# Debye temperature, elastic constant C44 and mean nearest-neighbour distance of crystals of three elements

The calculations used PET-OMAD-S in UPET 0.3.1 and cover 9 crystals of three elements. For each, the table gives the Debye temperature, elastic constant C44 and mean nearest-neighbour distance.

```
crystal     structure  elastic Debye temperature (K)  C44 (GPa)  mean nearest-neighbour distance (Å)
NaHF2            R-3m                          336.2       7.43                               1.4382
InTlS2           R-3m                          220.2      26.16                               2.7684
HfGaNi2       Heusler                          253.1      44.53                               2.6004
YNiBi    half-Heusler                          286.9      45.03                               2.7674
Ti2TaW3          P3m1                          268.7      62.42                               2.7104
SnPbC2          P-4m2                          355.1      86.02                               2.2090
LiAl2Rh       Heusler                          463.1      97.15                               2.5881
Zr2MoN3         P-3m1                          474.9     175.76                               2.2156
Hf4TaC5          R-3m                          515.9     200.14                               2.2756
```

There is a tendency for the Debye temperature to be higher where the elastic constant C44 is higher. The tendency does not hold for HfGaNi2 and NaHF2. Although HfGaNi2 has a higher elastic constant C44, 44.53 GPa compared with 7.43 GPa, its Debye temperature of 253.1 K is lower than the 336.2 K of NaHF2. Of all crystals listed, Hf4TaC5 has the highest elastic constant C44 (200.14 GPa), while NaHF2 has the lowest elastic constant C44 (7.43 GPa).